# A table of crystals that contain chlorine: volume per atom, static permittivity and refractive index

Using r2SCAN+D4 in the unnamed plane-wave code, we calculated the volume per atom, static permittivity and refractive index of 6 crystals that contain chlorine, and the results are collected in the table below.

| crystal | volume per atom (Å³) | static relative permittivity | long-wavelength refractive index |
|---|---|---|---|
| Cs4Br3Cl (Im-3m) | 38.7 | 8 | 1.7 |
| AgCl (rock salt) | 21.0 | 10 | 2.1 |
| CsCl (rock salt) | 42.5 | 5 | 1.5 |
| K4Br3Cl (Im-3m) | 29.9 | 8 | 1.6 |
| AcCl3 (P6_3/m) | 28.6 | 8 | 1.8 |
| Rb4Br3Cl (Im-3m) | 33.6 | 7 | 1.6 |

A larger volume per atom tends to go with a lower static permittivity in this table. One pair that breaks the pattern is Cs4Br3Cl and Rb4Br3Cl. Although Cs4Br3Cl has a larger volume per atom (38.7 Å³, compared with 33.6 Å³ for Rb4Br3Cl), its static permittivity is higher (8, compared with 7). Where only one element changes, going down a group of the periodic table, the volume per atom climbs each time (K4Br3Cl 29.9 Å³, Rb4Br3Cl 33.6 Å³, Cs4Br3Cl 38.7 Å³).